## Data memo: density and lattice parameter a of crystals of space group Pc that contain tellurium

Scope: 10 crystals of space group Pc that contain tellurium. Quantities: density and lattice parameter a. Method: PBEsol, run in VASP.

| crystal | density (g/cm³) | a (Å) |
|---|---|---|
| Pd2TeSeS2 | 6.344 | 5.717 |
| HfTiTe4 | 7.740 | 6.740 |
| Pd2TeS3 | 6.173 | 7.116 |
| AlGaCu2Te4 | 5.673 | 7.324 |
| Sn2Pb2TeSeS2 | 7.069 | 7.344 |
| MgCdHg2Te4 | 6.356 | 7.504 |
| AlGaAg2Te4 | 5.717 | 7.511 |
| InAgTeSe | 5.920 | 7.578 |
| Ag4TeSe | 8.545 | 7.699 |
| BaHg2Si2Te7 | 6.218 | 8.080 |

The density does not follow the lattice parameter a in any clear way here. BaHg2Si2Te7 has the largest lattice parameter a in the table, 8.080 Å, and Pd2TeSeS2 the smallest, 5.717 Å. The 3 crystals that contain sulfur have a mean lattice parameter a of 6.726 Å. The others average 7.491 Å.